Computed minimum direct gaps for crystals of four elements

For 12 crystals of four elements, we calculated the minimum direct gaps with HSE06@PBE, using GPAW. The results are collected in the table below. All structures were taken from an earlier relaxation with rVV10. The mean atomic mass listed alongside is simply derived from each formula.

| crystal | structure | minimum direct gap (eV) | mean atomic mass (u) |
|---|---|---|---|
| Sn2Pb6Te3Se5 | Pm | 0.61 | 141.14 |
| SiPbTeC | R3m | 0.91 | 93.72 |
| Pt3SnSe4S4 | P2/m | 1.02 | 95.67 |
| ZrPt3Se4S4 | P2/m | 1.12 | 93.38 |
| ZnPbTeSe | R3m | 1.30 | 119.79 |
| Cd2AsPSe6 | R3 | 1.72 | 80.45 |
| GeSnI2Br2 | P2/m | 2.35 | 100.82 |
| NbSn2BiO6 | Pmm2 | 2.66 | 63.53 |
| Pb4NClF4 | Cm | 2.92 | 95.42 |
| SiPb2N2Cl2 | C2/m | 3.10 | 77.34 |
| Sr2NbBiO6 | Pmm2 | 3.27 | 57.31 |
| Ba2NbBiO6 | Pmm2 | 3.37 | 67.25 |

Looking at the minimum direct gap, the largest value belongs to Ba2NbBiO6 (3.37 eV) and the smallest to Sn2Pb6Te3Se5 (0.61 eV). As a rule, though not a strict one, the mean atomic mass decreases as the minimum direct gap increases. The trend does not hold for ZnPbTeSe and SiPbTeC. Although the minimum direct gap of ZnPbTeSe is larger (1.30 eV versus 0.91 eV), its mean atomic mass (119.79 u) is higher than that of SiPbTeC (93.72 u). The 5 crystals that contain selenium have a mean minimum direct gap of 1.15 eV, compared with 2.65 eV for the rest.